**Films that contain vanadium: surface energy and mean nearest-neighbour distance**

Calculations with PET-OMat-S in UPET supply the surface energy and mean nearest-neighbour distance of the 13 films that contain vanadium shown below.

\begin{tabular}{lrrrr}
\hline
crystal & crystal structure & film & surface energy (J/m²) & mean nearest-neighbour distance (Å) \\
\hline
TaV2W3(010) & Cmmm & 4.4 Å & 2.74 & 2.57 \\
NbVAs4(010) & Cm & 10.1 Å & 1.36 & 2.56 \\
Ta2V3Si(10-10) & P6\_3/mmc & 8.4 Å & 2.60 & 2.54 \\
VNi2(010) & Immm & 8.9 Å & 2.81 & 2.49 \\
VMn(110) & CsCl type & 12.1 Å & 2.95 & 2.45 \\
VRuSi(110) & half-Heusler & 6.0 Å & 1.79 & 2.42 \\
Ta2VC3(110) & I4/mmm & 6.5 Å & 1.21 & 2.12 \\
Zr2VN3(10-10) & P-3m1 & 10.9 Å & 2.13 & 2.10 \\
TaVO4(010) & Cmmm & 13.5 Å & 0.52 & 1.99 \\
HfVO4(100) & Cmmm & 9.8 Å & 1.02 & 1.93 \\
VO2(100) & P4\_2/mnm & 4.6 Å & 1.01 & 1.84 \\
BiVO4(001) & I4\_1/a & 5.8 Å & 0.29 & 1.84 \\
MgVO3(110) & Cmcm & 9.3 Å & 1.20 & 1.81 \\
\hline
\end{tabular}

Taken as a whole, the table shows a higher surface energy for crystals whose mean nearest-neighbour distance is larger. The tendency does not hold for NbVAs4(010) and VMn(110). With a mean nearest-neighbour distance of 2.56 Å, NbVAs4(010) lies above VMn(110) at 2.45 Å, yet the surface energy of NbVAs4(010) is lower, with 1.36 J/m² against 2.95 J/m².